Below are the band gap, density and formation energy of 8 crystals that contain magnesium. Every value was computed with PBE+D3 using Quantum ESPRESSO 7.5. Band gaps calculated with PBE+D3 are usually smaller than measured ones.

| crystal | structure | band gap (eV) | density (g/cm³) | formation energy (eV/atom) |
|---|---|---|---|---|
| MgCuSb | half-Heusler | 0.0 | 5.98 | -0.28 |
| MgZnCdTe3 | P3m1 | 1.1 | 5.04 | -0.54 |
| Mg2SnO4 | spinel | 2.0 | 4.77 | -2.33 |
| MgZnTe2 | P-4m2 | 1.6 | 4.65 | -0.62 |
| Mg4SiSnO8 | F-43m | 3.1 | 4.17 | -2.56 |
| MgZnCdS3 | P3m1 | 1.8 | 3.69 | -1.01 |
| Mg2SiO4 | spinel | 4.9 | 3.50 | -2.85 |
| MgCl2 | R-3m | 5.5 | 2.32 | -1.98 |

On the whole, crystals with a larger band gap have a lower density, though the trend is not strict. One exception is Mg2SnO4 against MgZnTe2: Mg2SnO4 has the larger band gap (2.0 eV against 1.6 eV), yet its density is higher, at 4.77 g/cm³ compared with 4.65 g/cm³. The mean band gap is 1.5 eV for the 3 crystals that contain zinc and 3.1 eV for all the others.